Listed here are 13 crystals of three elements with their band gaps. These are calculated values, obtained with PBE+D3(BJ) in VASP 6.6.1, not measurements. All structures were first relaxed with PBEsol. Only then were the listed properties calculated, with a different method. Unlike the other columns, the mean atomic mass was not calculated but simply taken from the formula.

```
crystal          structure  mean atomic mass (u)  band gap (eV)
Al3AsP2               P3m1                  36.3           1.35
Al2HgTe4               I-4                 109.3           1.18
Al3BN4               P-43m                  18.5           3.37
In3BrO4             P4/mmm                  61.0           0.00
CsMgBr3           P6_3/mmc                  79.4           4.24
Ga2InN3             Cmc2_1                  49.4           1.06
La5Pb3Br          P6_3/mcm                 155.1           0.00
Si2GeP4             P2_1/m                  36.1           0.00
GaInAs2                R3m                  83.6           0.00
CsPbBr3   cubic perovskite                 116.0           1.52
AlInO3            P6_3/mmc                  38.0           2.38
CdPbS2                R-3m                  95.9           0.82
InSb2P3              P-6m2                  75.2           0.00
```

In this table the mean atomic mass and the band gap show no clear relation to each other. A mean band gap of 2.07 eV is found for the 4 crystals that contain aluminium, against 0.85 eV for all other crystals in the table.

Calculated band gaps at the PBE+D3(BJ) level are usually below the measured ones.